## Point defects in crystals that contain silicon: maximum atomic spin moment and maximum gap near the Fermi level

We calculated the maximum atomic spin moment and maximum gap near the Fermi level of 11 point defects in crystals that contain silicon. The method was PBE, and the program was VASP 6.6.1. All calculations start from structures that PBEsol had already relaxed.

```
crystal    crystal structure                                      defect  max. spin moment of an atom (μB)  max. gap near the Fermi level (eV)
Sc2Si2O7                C2/m                                    16.7% Mg                               0.2                                4.45
SiO2                    Ima2                                     12.5% N                               0.5                                4.02
Mg2SiGeO6                 R3                Ge vacancy, cell of 39 atoms                               0.5                                3.86
Si3PbO8                   C2            F interstitial, cell of 25 atoms                               0.5                                3.35
Si3GeO8                   C2  Si vacancy (site 1 of 2), cell of 23 atoms                               0.8                                2.72
Si2GeN4                   Pm                   C-doped, cell of 28 atoms                               0.4                                2.50
Si3N4                 P6_3/m   N vacancy (site 1 of 2), cell of 41 atoms                               0.1                                2.38
SiGeO4                    P1  Si vacancy (site 2 of 2), cell of 23 atoms                               0.8                                2.07
TiSiO4                    P2                  Sb-doped, cell of 36 atoms                               0.2                                2.05
Si3Ge3N8                  Pm                                     6.25% C                               0.4                                1.50
Cs2SiAs2                Ibam                                    12.5% Sn                               0.3                                0.64
```

No clear trend links the maximum atomic spin moment to the maximum gap near the Fermi level here. The 7 crystals that contain oxygen have a mean maximum gap near the Fermi level of 3.22 eV. For the others, the mean is 1.75 eV. The maximum gap near the Fermi level of Sc2Si2O7 with 16.7% Mg is the largest in this set, at 4.45 eV. At the other end, Cs2SiAs2 with 12.5% Sn has a maximum gap near the Fermi level of 0.64 eV.